Worked example: formation energy, longitudinal speed of sound and heat capacity at 300 K of crystals of space group I-4m2 that contain selenium

We start from a table of 7 crystals of space group I-4m2 that contain selenium. For each one it gives the formation energy, longitudinal speed of sound and heat capacity at 300 K, as calculated with PBEsol in VASP.

| crystal | formation energy (eV/atom) | longitudinal speed of sound (km/s) | isobaric heat capacity at 300 K (J/(K·mol of atoms)) |
|---|---|---|---|
| BeCd2Se3 | -0.57 | 4.006 | 23 |
| MgZn2Se2S | -0.87 | 4.683 | 23 |
| MgZn2Se3 | -0.84 | 4.396 | 24 |
| Zn2HgSe2S | -0.53 | 3.920 | 24 |
| Zn2CdSe3 | -0.62 | 4.061 | 24 |
| ZnCd2Se3 | -0.58 | 3.806 | 24 |
| Cd2HgSe3 | -0.44 | 3.346 | 24 |

If we order the crystals by longitudinal speed of sound, the formation energy mostly falls along the list. Check BeCd2Se3 and ZnCd2Se3 for yourself. BeCd2Se3 has the higher longitudinal speed of sound (4.006 km/s, against 3.806 km/s for ZnCd2Se3), yet its formation energy (-0.57 eV/atom) is higher than that of ZnCd2Se3 (-0.58 eV/atom). Of the crystals in the table, Cd2HgSe3 has the highest formation energy, -0.44 eV/atom, and MgZn2Se2S the lowest, -0.87 eV/atom.